For 12 crystals of space group Imm2 I calculated the mean nearest-neighbour distance, formation energy and density with PBEsol, using VASP. The results are in the table. The mean atomic mass did not need a calculation and simply followed from the chemical formula. Some of these crystals exist only on paper, and calculations like these did not tell whether all of them can be made.

```
crystal	mean nearest-neighbour distance (Å)	mean atomic mass (u)	formation energy (eV/atom)	density (g/cm³)
HfTaSiO6	2.002	54	-2.6450	9.28
Ge3C2	2.030	48	0.4750	5.93
Mg2Cd3O5	2.040	47	-1.6775	5.39
Ta2Sn2Pb4O13	2.069	78	-2.0046	9.07
BaSrRu2O6	2.104	52	-1.8705	7.02
Ti2Mo2CN3	2.121	43	-0.9923	7.23
Si2Ge2PbC	2.222	70	0.4361	5.57
Cu2SnS3	2.298	57	-0.3682	4.84
Zn2CrGe2	2.430	66	0.2307	6.76
Al2Ga3Sb3P2	2.459	69	-0.1996	4.57
Nb4SiGe2Sn3	2.587	90	0.0224	7.28
SnPb2TeS2	2.931	121	-0.4122	7.25
```

- Crystals with a larger mean nearest-neighbour distance mostly had a higher mean atomic mass as well.
- One exception was Ti2Mo2CN3: its mean nearest-neighbour distance was larger than that of HfTaSiO6 (2.121 Å against 2.002 Å), yet its mean atomic mass was lower (43 u against 54 u).
- Of all the crystals in the table, SnPb2TeS2 came out with the largest mean nearest-neighbour distance, 2.931 Å, while HfTaSiO6 came out with the smallest mean nearest-neighbour distance, 2.002 Å.